Calculations with PBEsol in the unnamed code provide the maximum zone-centre phonon frequency without LO shift, Poisson's ratio, elastic constant C33 and minimum optical phonon frequency of the 15 crystals that contain aluminium gathered in the table below.

```
crystal      structure  max. phonon at Γ, no LO shift (cm⁻¹)  Poisson's ratio  C33 (GPa)  min. optical phonon at Γ (cm⁻¹)
AlGa3PN3          P3m1                                   703            0.271     297.91                             69.2
TaAlMoC          P-6m2                                   671            0.234     333.75                             69.0
Al3NiRhIr         P4mm                                   418            0.314     248.81                            106.1
Al5CuRuW        P4/mmm                                   389            0.245     286.61                            110.7
Al5Cu           I4/mcm                                   372            0.306     161.97                            102.8
AlGa4As5           R3m                                   368            0.247     142.25                             42.9
AlCo2W          P4/mmm                                   360            0.255     365.63                            156.7
AlCu2Mo3        P4/mmm                                   354            0.374     272.25                             91.3
AlGaIn2Se6       P-6m2                                   352            0.361     119.44                           -119.6
TaAlCoIr          P4mm                                   352            0.293     360.27                            122.5
TiAl2Ru3        P4/mmm                                   344            0.291     370.78                            121.1
TaAlNiIr          P4mm                                   341            0.291     336.99                            128.0
AlCu2Ag          P-3m1                                   322            0.346     239.58                             74.0
GaAlSb2            R3m                                   316            0.261     103.94                             44.1
AlGa3In2Sb6       P3m1                                   314            0.275      99.25                             25.0
```

The elastic constants C33 range from 99.25 GPa for AlGa3In2Sb6 up to 370.78 GPa for TiAl2Ru3. Comparing the minimum optical phonon frequency with the elastic constant C33, one finds that the two mostly rise together, a higher minimum optical phonon frequency going with a higher elastic constant C33 in most of the table. Compare Al3NiRhIr and TaAlMoC. Although the minimum optical phonon frequency of Al3NiRhIr is higher (106.1 cm⁻¹ against 69.0 cm⁻¹), its elastic constant C33 (248.81 GPa) is lower than the 333.75 GPa of TaAlMoC. Grouping the crystals shows a mean elastic constant C33 of 152.56 GPa for the 5 that contain gallium, set against 297.66 GPa for all the others.

As the table of phonon frequencies is read, it should be kept in mind that a negative number represents an imaginary frequency, which in turn means that the structure cannot be stable in this form.